Consider the following 12 films that contain oxygen. Their minimum direct gap and electron affinity were calculated using GPAW at the PBE+D3(BJ) level, and the results are given in the table. The crystal structures had been relaxed beforehand with PBE.

| crystal | crystal structure | film | minimum direct gap (eV) | electron affinity (eV) |
|---|---|---|---|---|
| Al2O3(100) | C2/m | 11.6 Å | 4.447 | 2.60 |
| Si2SeO3(0001) | – | 7 Å, Se at the surface | 2.484 | 3.61 |
| Si2SO3(0001) | – | 7 Å, S at the surface | 2.935 | 3.88 |
| SiGeN2O(010) | Cc | 8.6 Å | 2.357 | 4.07 |
| SiO2(0001) | P3_221 | 11.0 Å | 3.866 | 4.28 |
| SiGeO4(110) | C222_1 | 10.2 Å | 4.048 | 4.36 |
| ZnCdO2(11-20) | P3m1 | 6.9 Å | 0.933 | 4.92 |
| Ge3SeO5(001) | – | 11 Å, Se at the surface | 1.275 | 5.07 |
| AlInO3(001) | C2/m | 11.7 Å | 0.819 | 5.53 |
| SnSiO4(010) | Cmmm | 6.5 Å | 1.539 | 5.86 |
| GeO2(001) | – | 11 Å, O at the surface | 2.092 | 6.03 |
| SnO2(100) | rutile | 9.7 Å | 1.322 | 6.46 |

At one end of the range of minimum direct gaps stands Al2O3(100), with 4.447 eV. At the other end is AlInO3(001), with 0.819 eV. As a general tendency, where the electron affinity is larger, the minimum direct gap is smaller. Compare GeO2(001) with ZnCdO2(11-20). The electron affinity of GeO2(001) is larger (6.03 eV against 4.92 eV), while its minimum direct gap is larger (2.092 eV against 0.933 eV).